# Computed band gaps for crystals that contain aluminium

We calculate the band gaps of 14 crystals that contain aluminium with LDA, using PySCF 2.15.1, and collect the values in the table below. Before these calculations, we relax all crystal structures with PBEsol. The mean atomic mass column derives from the formula of each crystal, not from the calculations.

| crystal | structure | band gap (eV) | mean atomic mass (u) |
|---|---|---|---|
| AlBN2 | P3m1 | 4.136 | 16 |
| MgAl2O4 | spinel | 5.110 | 20 |
| Al2GaBN4 | Pm | 3.747 | 24 |
| ZnAl2O4 | spinel | 3.949 | 26 |
| Al2AsP | P3m1 | 1.672 | 40 |
| Ti3Al | P6_3/mmc | 0.000 | 43 |
| AlCu | P4/mmm | 0.000 | 45 |
| La2AlFeO6 | Fm-3m | 0.000 | 46 |
| AlBSbP | I2_12_12_1 | 0.288 | 48 |
| Al2SbP | P-4m2 | 0.544 | 52 |
| AlBSbAs | P3m1 | 0.000 | 59 |
| ZrAl | P4/mmm | 0.000 | 59 |
| Al4Sb3P | P-43m | 0.761 | 63 |
| Al2CoIr | P4/mmm | 0.000 | 76 |

Ranking the crystals by mean atomic mass and by band gap gives broadly opposite orders, with a higher mean atomic mass usually meaning a smaller band gap. The tendency does not hold between Al4Sb3P and Ti3Al: the mean atomic mass is 63 u for Al4Sb3P and 43 u for Ti3Al, but the band gap is 0.761 eV for Al4Sb3P and 0.000 eV for Ti3Al, so Al4Sb3P has the larger band gap.

The comparison of Al2SbP with AlCu gives another counterexample. Although Al2SbP has the higher mean atomic mass of the two (52 u against 45 u), its band gap is larger than that of AlCu, at 0.544 eV against 0.000 eV. For the 3 crystals that contain oxygen, the mean band gap comes to 3.020 eV. The remaining crystals average 1.013 eV.

LDA usually gives band gaps below the measured values.